# Crystals of space group P-4m2, calculated band gaps

The table lists band gaps for 8 crystals of space group P-4m2, calculated with r2SCAN in VASP 6.6.1. All structures had been relaxed with PBE before these calculations. The mean atomic mass column follows directly from each formula and was not calculated.

```
crystal,mean atomic mass (u),band gap (eV)
ZrW3O8,64.23,0.00
CrMo5Si2,73.49,0.00
TiGeO4,30.75,2.40
Ba3Hf3Al2C2,102.54,0.00
Fe2Pd3Pt3,127.02,0.00
ScInCdC2,59.24,0.57
ZrHf3O8,62.89,4.89
GeSnO4,42.56,1.11
```

The mean atomic mass and the band gap largely run against each other: a higher mean atomic mass usually comes with a smaller band gap. The trend does not hold for ZrHf3O8 and GeSnO4. With 62.89 u against 42.56 u, the mean atomic mass of ZrHf3O8 is higher, while its band gap, 4.89 eV against 1.11 eV, is larger. The 4 crystals that contain oxygen have a mean band gap of 2.10 eV, the others one of 0.14 eV.